### Computed minimum direct gaps of crystals that contain indium

The table summarizes the minimum direct gaps computed for 12 crystals that contain indium, using the r2SCAN method as implemented in VASP. The crystal structures had been relaxed beforehand with PBEsol. Mean atomic masses were obtained from the formulae rather than from the calculations.

| crystal | structure | mean atomic mass (u) | minimum direct gap (eV) |
|---|---|---|---|
| AlIn3Sb2As2 | Pm | 95.60 | 0.3 |
| InAgTeS | I2_12_12_1 | 95.59 | 0.6 |
| Al3In2Sb2P3 | Cm | 64.70 | 1.4 |
| Ga2InP3 | P3m1 | 57.86 | 1.5 |
| Y2InN3 | I4/mmm | 55.78 | 1.2 |
| ScIn3N4 | P3m1 | 55.68 | 0.9 |
| YScInN3 | I4mm | 48.45 | 1.1 |
| NaInO2 | R-3m | 42.45 | 1.4 |
| ScZnInO4 | R3m | 41.31 | 2.4 |
| YAl2InN4 | Pmmm | 39.21 | 1.8 |
| Al2GaInN4 | Pm | 36.82 | 2.3 |
| Sc4InN5 | R-3m | 36.47 | 1.8 |

With 2.4 eV, the minimum direct gap of ScZnInO4 is the largest in the set. The smallest minimum direct gap, 0.3 eV, is calculated for AlIn3Sb2As2. In most cases, the minimum direct gap is smaller where the mean atomic mass is higher. One counterexample is found in Al3In2Sb2P3, whose mean atomic mass is higher than that of ScIn3N4 (64.70 u against 55.68 u) while its minimum direct gap is larger (1.4 eV against 0.9 eV).